Outward shift of the neighbours, maximum shift of a host atom, gap between filled and empty levels and maximum atomic spin moment across a set of point defects in crystals that contain magnesium

Below, outward shift of the neighbours, maximum shift of a host atom, gap between filled and empty levels and maximum atomic spin moment for 6 point defects in crystals that contain magnesium. All of it was calculated in VASP at the r2SCAN level.

| crystal | crystal structure | defect | mean outward shift of neighbours (Å) | max. shift of a host atom (Å) | gap between filled and empty levels (eV) | max. spin moment of an atom (μB) |
|---|---|---|---|---|---|---|
| KMgF3 | cubic perovskite | K vacancy, cell of 39 atoms | 0.069 | 0.07 | 0.000 | 0.04 |
| MgZnCdO3 | Cm | Cd vacancy (site 1 of 2), cell of 35 atoms | 0.109 | 0.13 | 0.000 | 0.32 |
| MgO | wurtzite | Mg vacancy, cell of 35 atoms | 0.213 | 0.25 | 0.000 | 0.39 |
| MgMnO2 | C2/m | Mn vacancy, cell of 31 atoms | 0.132 | 0.27 | 0.381 | 4.49 |
| Mg2AlIN2 | I-4m2 | I vacancy, cell of 29 atoms | -0.237 | 0.24 | 0.434 | 0.03 |
| Mg2Zr3O8 | P6_3mc | Mg-on-Zr antisite, cell of 26 atoms | 0.017 | 0.29 | 1.207 | 0.67 |

A larger gap between filled and empty levels usually comes with a larger maximum shift of a host atom here, with some exceptions. Compare the I vacancy in Mg2AlIN2 and the Mg vacancy in MgO. The gap between filled and empty levels of the I vacancy in Mg2AlIN2 is larger (0.434 eV against 0.000 eV), but its maximum shift of a host atom is smaller (0.24 Å against 0.25 Å).